We calculated the lattice parameter b, lattice parameter c and maximum atomic spin moment of 6 crystals of space group Pnma that contain iridium with PBE, using VASP. The results are listed below.

```
crystal,b (Å),c (Å),max. spin moment of an atom (μB)
ScCoIr,3.979,7.28,1.4
NiIrSi,3.897,7.47,0.0
VIrSi,3.774,7.14,0.0
CrIrSi,3.869,7.11,2.7
MnIrSi,3.859,7.24,3.4
MnIrGe,3.968,7.49,3.5
```

There is a tendency for the lattice parameter c to be larger when the lattice parameter b is larger. The tendency does not hold for ScCoIr and NiIrSi. Although ScCoIr has a larger lattice parameter b (3.979 Å against 3.897 Å), its lattice parameter c of 7.28 Å is smaller than the 7.47 Å of NiIrSi. The lattice parameter b is largest for ScCoIr, at 3.979 Å, and smallest for VIrSi, at 3.774 Å.